## Computed minimum direct gap and mean nearest-neighbour distance for crystals that contain oxygen

The following table gives calculated values for 18 crystals that contain oxygen. The minimum direct gap and mean nearest-neighbour distance were computed with r2SCAN, and all runs were performed with the unnamed plane-wave code.

```
crystal,structure,minimum direct gap (eV),mean nearest-neighbour distance (Å)
LiBiO2,R-3m,1.84,2.369
ZnCd3O4,C2/m,0.29,2.241
BaLaAgTeO6,F-43m,0.82,2.161
Zr4GeO10,Immm,1.78,2.139
In2O3,Pbca,1.70,2.128
Ca2In2O5,Ima2,1.52,2.122
KYPdO3,Imm2,1.20,2.118
Sr2NbAlO6,P4/mmm,1.48,2.083
ZrHf3O8,P1,4.90,2.062
NaTa3Zn2O10,P4/mmm,1.27,2.036
ScAlGaBiO6,R3,3.60,1.978
Cd2SiO4,Pbam,1.69,1.936
ZrTiO4,Pc,3.38,1.912
YAl6InO12,P1,4.58,1.820
ZrSiN2O,P2_1,3.71,1.744
ZnSi2SnO7,C2,4.09,1.695
Sr2MgB2O6,C2/m,5.45,1.660
Sr2H3NO6,P-62m,3.84,1.336
```

The values of minimum direct gap are bounded by those of Sr2MgB2O6 and ZnCd3O4, at 5.45 eV and 0.29 eV respectively. In general, the larger the mean nearest-neighbour distance, the smaller the minimum direct gap, with some exceptions.

One departure from the trend concerns LiBiO2 and KYPdO3. With a mean nearest-neighbour distance of 2.369 Å, LiBiO2 lies above KYPdO3 at 2.118 Å, but its minimum direct gap, 1.84 eV, is larger than that of KYPdO3, 1.20 eV. The tendency is not followed by Zr4GeO10 and NaTa3Zn2O10 either. For Zr4GeO10 the mean nearest-neighbour distance is 2.139 Å and for NaTa3Zn2O10 it is 2.036 Å, so that Zr4GeO10 has the larger mean nearest-neighbour distance. Its minimum direct gap, however, is larger: 1.78 eV for Zr4GeO10 against 1.27 eV for NaTa3Zn2O10. Sr2NbAlO6 and ZrHf3O8 have nearly the same mean nearest-neighbour distance (2.083 Å and 2.062 Å) but clearly different values of minimum direct gap (1.48 eV and 4.90 eV).